Below are shear modulus, elastic constant C11 and formation energy of 15 crystals of space group I-4. None of the values is measured. They were computed in UPET 0.3.1 with PET-OMat-S.

| crystal | shear modulus (GPa) | C11 (GPa) | formation energy (eV/atom) |
|---|---|---|---|
| Si5PbN8 | 111.58 | 321 | -0.61 |
| Si9Pb | 50.73 | 135 | 0.12 |
| AlGa4P5 | 49.40 | 133 | -0.46 |
| Al4GaP5 | 48.02 | 135 | -0.59 |
| Si4Ge5Sn | 46.44 | 119 | 0.04 |
| Al5BiP4 | 42.13 | 118 | -0.44 |
| AlGa4As5 | 39.13 | 106 | -0.36 |
| AlGa4Sb5 | 30.06 | 81 | -0.14 |
| AlCuSiSe4 | 27.36 | 63 | -0.53 |
| Li2InBS4 | 19.74 | 71 | -0.86 |
| GaCuHg2Se4 | 19.39 | 66 | -0.33 |
| MnCuAgSiTe4 | 16.98 | 60 | -0.09 |
| LiAl2AgTe4 | 14.68 | 47 | -0.55 |
| SrCdSn2P4 | 10.53 | 70 | -0.25 |
| ZrGe5Pb4 | 5.26 | 44 | 0.30 |

The trend is positive. A higher shear modulus usually comes with a higher elastic constant C11. AlCuSiSe4 goes against this trend. Its shear modulus is higher than that of SrCdSn2P4, 27.36 GPa against 10.53 GPa. Yet its elastic constant C11 is lower, 63 GPa against 70 GPa. The highest shear modulus belongs to Si5PbN8, at 111.58 GPa. The lowest belongs to ZrGe5Pb4, at 5.26 GPa. The series AlGa4P5 49.40 GPa, AlGa4As5 39.13 GPa, AlGa4Sb5 30.06 GPa changes one element, moving down its group. The shear modulus decreases every time. A mean shear modulus of 55.86 GPa holds for the 3 crystals that contain lead. The remaining ones average 30.32 GPa.